Table of density, maximum zone-centre phonon frequency without LO shift and volume per atom, crystals of space group Pmm2 that contain tin

For 10 crystals of space group Pmm2 that contain tin, the density, maximum zone-centre phonon frequency without LO shift and volume per atom were calculated with PBEsol in VASP 6.6.1. The values are given below. Mean atomic masses are taken from the formulas, not from the calculations.

```
crystal      density (g/cm³)  max. phonon at Γ, no LO shift (cm⁻¹)  mean atomic mass (u)  volume per atom (Å³)
SnPbSeS                6.834                                138.31                   109                26.541
CuAg5Sn2               9.974                                167.46                   105                17.488
NiCu2Ag3Sn2            9.795                                196.65                    93                15.826
ZnSnS2                 5.005                                228.30                    62                20.589
Si2GeSn                4.300                                446.13                    62                23.893
Si7Sn                  3.035                                495.91                    39                21.563
BaSn2PbO6              8.066                                682.48                    68                13.957
BaZr2SnO6              6.089                                697.18                    53                14.575
Si2SnC                 4.503                                742.36                    47                17.228
CaSn2PbO6              7.137                                755.21                    58                13.511
```

Crystals with a higher density mostly have a higher mean atomic mass as well. An exception is BaZr2SnO6: its density is higher than that of Si2GeSn (6.089 g/cm³ against 4.300 g/cm³), yet its mean atomic mass is lower (53 u against 62 u). Although the atoms of Si2GeSn are heavier on average than those of BaZr2SnO6, its density is lower. The volume per atom is 23.893 Å³ for Si2GeSn and 14.575 Å³ for BaZr2SnO6, and since density is mean atomic mass over volume per atom, the larger volume explains the result. A further exception is found for NiCu2Ag3Sn2 and SnPbSeS: NiCu2Ag3Sn2 has the higher density (9.795 g/cm³ against 6.834 g/cm³), yet its mean atomic mass is lower than that of SnPbSeS (93 u against 109 u). Density is the mean atomic mass divided by the volume per atom. For SnPbSeS the volume per atom is 26.541 Å³, against 15.826 Å³ for NiCu2Ag3Sn2, which is why SnPbSeS is the less dense of the two in spite of its heavier atoms. The density of CuAg5Sn2, 9.974 g/cm³, is the highest density in the table. At the other end stands Si7Sn with 3.035 g/cm³.